This table holds calculated longitudinal speed of sound, Poisson's ratio and bulk modulus for 9 crystals of space group I4_1/amd. The method is PBEsol, the program VASP.

<table>
<tr><th>crystal</th><th>longitudinal speed of sound (km/s)</th><th>Poisson's ratio</th><th>bulk modulus (GPa)</th></tr>
<tr><td>Ge</td><td>4.54</td><td>0.2766</td><td>79.58</td></tr>
<tr><td>TiSiS4</td><td>7.16</td><td>0.2871</td><td>92.73</td></tr>
<tr><td>HfSiS4</td><td>5.87</td><td>0.2917</td><td>95.10</td></tr>
<tr><td>ZrSiS4</td><td>6.65</td><td>0.2957</td><td>89.40</td></tr>
<tr><td>CaZnO2</td><td>6.66</td><td>0.2975</td><td>132.77</td></tr>
<tr><td>LiAg</td><td>3.62</td><td>0.3282</td><td>53.04</td></tr>
<tr><td>LuVS4</td><td>4.67</td><td>0.3403</td><td>64.69</td></tr>
<tr><td>SrCu2O2</td><td>4.63</td><td>0.3449</td><td>83.53</td></tr>
<tr><td>TiO2</td><td>8.27</td><td>0.3636</td><td>190.40</td></tr>
</table>

At 0.3636, the Poisson's ratio of TiO2 is the highest in the table. At 0.2766, that of Ge is the lowest. The Poisson's ratio does not follow the longitudinal speed of sound in any clear way here. In the series TiSiS4 0.2871, ZrSiS4 0.2957, HfSiS4 0.2917, one element moves down its group, but the Poisson's ratio does not change in one direction throughout. Ge and SrCu2O2 have nearly the same longitudinal speed of sound, 4.54 km/s and 4.63 km/s, but clearly different Poisson's ratios, 0.2766 and 0.3449.